### Table of defect formation energy and gap between filled and empty levels for point defects in crystals that contain lithium

The table listed the defect formation energy and gap between filled and empty levels of 6 point defects in crystals that contain lithium, calculated with PBEsol in the unnamed code.

```
crystal    crystal structure                                     defect  defect formation energy (eV)  gap between filled and empty levels (eV)
LiCoO2                  R-3m           F interstitial, cell of 29 atoms                         1.435                                     0.238
NaLiNb2O6                 R3        Nb-on-Na antisite, cell of 40 atoms                         1.880                                     0.000
Li3AsO4               Pmn2_1  O vacancy (site 1 of 3), cell of 31 atoms                         3.256                                     3.428
Li2MnO3                 C2/m  O vacancy (site 2 of 2), cell of 35 atoms                         3.597                                     1.213
Li2BrCl                 P3m1               Cl vacancy, cell of 35 atoms                         4.652                                     0.807
Li2SnN2                P-3m1               Sn vacancy, cell of 44 atoms                         6.961                                     0.000
```

Sorting the crystals by defect formation energy left their values of gap between filled and empty levels without any clear pattern. The highest defect formation energy was calculated for the Sn vacancy in Li2SnN2, at 6.961 eV, and the lowest defect formation energy for the F interstitial in LiCoO2, at 1.435 eV.

Each defect was neutral, and its energy was referred to atoms exchanged with the pure elements.